Using GPAW 26.7.0 with PBE0@PBE, the ionisation energy and band gap were calculated for 13 films that contain aluminium, and the results are collected below. All calculations start from geometries previously relaxed with r2SCAN.

| crystal | crystal structure | film | ionisation energy (eV) | band gap (eV) |
|---|---|---|---|---|
| Al2GaSb2As(010) | Imm2 | 19.1 Å | 5.5 | 1.765 |
| InAlSb2(11-20) | P3m1 | 6.7 Å | 5.6 | 1.708 |
| Al2SiGeO7(010) | Cm | 7.8 Å | 9.1 | 5.552 |
| Al2O3(11-20) | R3m | 10.6 Å | 8.4 | 5.932 |
| Ga3AlAs4(11-20) | P3m1 | 6.0 Å | 6.1 | 2.219 |
| Li5AlO4(010) | Pmmn | 9.6 Å | 6.5 | 5.349 |
| AlIn2AsP2(010) | Cm | 8.2 Å | 6.0 | 2.704 |
| Al2InN3(110) | Cmc2_1 | 4.9 Å | 6.2 | 2.802 |
| Al2Se3(010) | Cc | 13.4 Å | 7.1 | 3.601 |
| AlAs(110) | zinc blende | 10.0 Å | 6.1 | 2.092 |
| Al4SbAs2P(11-20) | P3m1 | 4.1 Å | 6.3 | 3.219 |
| Al2GaInSbAs3(010) | Cm | 8.3 Å | 5.7 | 2.314 |
| Al2Si2O7(001) | C2/c | 13.2 Å | 8.3 | 7.187 |

A larger band gap is, for the most part, accompanied by a higher ionisation energy. Al2GaInSbAs3(010) and AlAs(110) run against this tendency. The band gap of Al2GaInSbAs3(010) is larger (2.314 eV against 2.092 eV), yet its ionisation energy is lower (5.7 eV against 6.1 eV). Averaged over the 4 crystals that contain oxygen, the ionisation energy is 8.1 eV. For the remaining crystals the mean is 6.1 eV.